Band gap, ionisation energy and electron affinity of films that contain zinc

All values in the following table come from LDA calculations in VASP and give the band gap, ionisation energy and electron affinity of 10 films that contain zinc. The geometries were taken from an earlier relaxation with PBEsol.

| crystal | crystal structure | film | band gap (eV) | ionisation energy (eV) | electron affinity (eV) |
|---|---|---|---|---|---|
| Zn5Se2S3(11-20) | R3m | 7.7 Å | 2.27 | 6.177 | 3.911 |
| ZnBe2CdTe3Se(010) | Cm | 10.3 Å | 1.88 | 5.682 | 3.799 |
| Mg5Zn5Te6Se4(110) | – | 11 Å, Se at the surface | 1.62 | 5.718 | 4.099 |
| ZnCd2SeS2(100) | I-4m2 | 8.1 Å | 1.43 | 5.917 | 4.490 |
| Mg5Zn5Te6S4(110) | – | 11 Å, S at the surface | 1.42 | 5.645 | 4.225 |
| MgZnHgTe3(100) | Imm2 | 11.2 Å | 1.12 | 5.375 | 4.254 |
| Zn3CdHgSe5(100) | Imm2 | 8.2 Å | 1.10 | 5.641 | 4.541 |
| Ca2ZnN2(110) | I4/mmm | 10.0 Å | 0.93 | 3.859 | 2.928 |
| ZnSnTeC(11-20) | R3m | 3.8 Å | 0.70 | 5.307 | 4.606 |
| MgZnO2(10-10) | R-3m | 5.2 Å | 0.64 | 4.377 | 3.736 |

Of all the crystals in the table, Zn5Se2S3(11-20) has the largest band gap at 2.27 eV, while MgZnO2(10-10) has the smallest at 0.64 eV. Sorting the table by ionisation energy shows the band gap mostly rising with it, so crystals with a higher ionisation energy usually have a larger band gap. ZnCd2SeS2(100) and ZnBe2CdTe3Se(010) break the pattern: ZnCd2SeS2(100) has the higher ionisation energy of the two (5.917 eV versus 5.682 eV), and still its band gap (1.43 eV) is smaller than that of ZnBe2CdTe3Se(010) (1.88 eV). A similar ionisation energy does not guarantee a similar band gap, as ZnBe2CdTe3Se(010) and Zn3CdHgSe5(100) show. Their ionisation energy values are 5.682 eV and 5.641 eV, but their band gap values are 1.88 eV and 1.10 eV. If we separate out the 5 crystals that contain selenium, their mean band gap is 1.66 eV, against 0.96 eV for the remainder of the table.